Given below: effective electron mass, mean nearest-neighbour distance and band gap of 8 crystals that contain hafnium. All values were calculated with revPBE, using SIESTA 5.4.2.

| crystal | structure | electron mass (mₑ) | mean nearest-neighbour distance (Å) | band gap (eV) |
|---|---|---|---|---|
| Sr2HfSnN4 | C2/m | 0.2 | 2.38 | 0.9 |
| Hf3SiO8 | Immm | 0.7 | 1.94 | 2.6 |
| HfSi3O8 | P2/m | 0.7 | 1.85 | 1.8 |
| ZrHf2N4 | spinel | 0.3 | 2.14 | 0.8 |
| HfP2S6 | Fdd2 | 1.6 | 2.11 | 2.3 |
| Hf2SiPbO8 | I-4m2 | 0.6 | 1.92 | 1.7 |
| Zr2HfN4 | Imma | 0.3 | 2.14 | 0.7 |
| Ba2HfTiO6 | P4/mmm | 0.7 | 2.21 | 2.2 |

Crystals with a larger effective electron mass mostly have a larger band gap as well. Zr2HfN4 and Sr2HfSnN4 go against this. Zr2HfN4 has the larger effective electron mass (0.3 mₑ against 0.2 mₑ), yet its band gap is smaller: 0.7 eV against 0.9 eV. Of all entries, Hf3SiO8 has the largest band gap and Zr2HfN4 the smallest: 2.6 eV and 0.7 eV. Mean band gap: 0.8 eV for the 3 crystals that contain nitrogen, 2.1 eV for the rest.